We calculated maximum zone-centre phonon frequency without LO shift, mean nearest-neighbour distance and minimum optical phonon frequency for 20 crystals of three elements. The runs used rigid-ion Morse in LAMMPS 22 Jul 2025. Results are in the table.

| crystal | structure | max. phonon at Γ, no LO shift (cm⁻¹) | mean nearest-neighbour distance (Å) | min. optical phonon at Γ (cm⁻¹) |
|---|---|---|---|---|
| Ba6GeO8 | Fm-3m | 608 | 2.33 | 56 |
| Ca2ZnO3 | Immm | 556 | 2.23 | -146 |
| SrSnO3 | cubic perovskite | 722 | 2.20 | 114 |
| Zr4TiO10 | Immm | 899 | 2.18 | -95 |
| CaZnO2 | I4_1/amd | 609 | 2.08 | -151 |
| SrTiO3 | P6_3/mmc | 871 | 2.08 | 37 |
| ZrZnO3 | R-3 | 787 | 2.07 | 129 |
| Sc2Sn2O7 | Fd-3m | 905 | 2.06 | -134 |
| Mg3Zr2O7 | Cmc2_1 | 867 | 2.05 | -25 |
| Li2MnO2 | P-3m1 | 630 | 2.04 | 214 |
| MgTiO3 | I4/mcm | 945 | 1.98 | -224 |
| MgZn3O4 | Cm | 651 | 1.96 | 116 |
| MgCoO2 | Ama2 | 671 | 1.96 | 62 |
| LiAlO2 | P6_3/mmc | 1147 | 1.88 | -177 |
| Mg2GeO4 | I-42d | 873 | 1.80 | 117 |
| SnSiO4 | P321 | 1046 | 1.73 | -49 |
| TiSiO4 | R-3m | 1113 | 1.68 | -175 |
| Si3Sn2O10 | Imm2 | 989 | 1.67 | 34 |
| TiSiO4 | Fmmm | 1025 | 1.66 | -49 |
| Si2SnO6 | C2 | 1009 | 1.63 | 101 |

- Crystals with a larger mean nearest-neighbour distance mostly have a lower maximum zone-centre phonon frequency without LO shift.
- Zr4TiO10 and MgZn3O4 go against this. Zr4TiO10 has the larger mean nearest-neighbour distance (2.18 Å against 1.96 Å), yet its maximum zone-centre phonon frequency without LO shift is higher: 899 cm⁻¹ against 651 cm⁻¹.
- SrTiO3 and Li2MnO2 are another exception. SrTiO3 has the larger mean nearest-neighbour distance (2.08 Å against 2.04 Å), but its maximum zone-centre phonon frequency without LO shift is higher (871 cm⁻¹ against 630 cm⁻¹).
- MgTiO3 (1.98 Å) and MgZn3O4 (1.96 Å) are close in mean nearest-neighbour distance. Their maximum zone-centre phonon frequency without LO shift values, 945 cm⁻¹ and 651 cm⁻¹, are well apart.

Some frequencies in the table may be negative. These stand for imaginary modes, and the structure is then not stable in this form.